For 6 point defects in crystals that contain magnesium, the outward shift of the neighbours and gap between filled and empty levels were calculated in VASP 6.6.1 at the PBE level and are listed below.

| crystal | crystal structure | defect | mean outward shift of neighbours (Å) | gap between filled and empty levels (eV) |
|---|---|---|---|---|
| Mg2SiO4 | spinel | Mg vacancy, cell of 27 atoms | 0.1 | 0.0 |
| Mg5ZnO6 | C2/m | Zn-on-Mg antisite (site 1 of 3), cell of 24 atoms | 0.0 | 3.2 |
| MgZnO2 | R-3m | Zn-on-Mg antisite, −1.6% biaxial strain in the (0001) plane, cell of 28 atoms | 0.0 | 2.2 |
| Mg2Zr3O8 | P6_3mc | Mg-on-Zr antisite, cell of 26 atoms | 0.0 | 0.3 |
| MgTe | wurtzite | Mg-on-Te antisite, −0.5% biaxial strain in the (0001) plane, cell of 36 atoms | 0.1 | 0.0 |
| Mg7Te6Se | R-3m | Mg vacancy (site 4 of 4), cell of 41 atoms | 0.0 | 0.0 |

As a general tendency, a larger gap between filled and empty levels goes with a smaller outward shift of the neighbours in this table.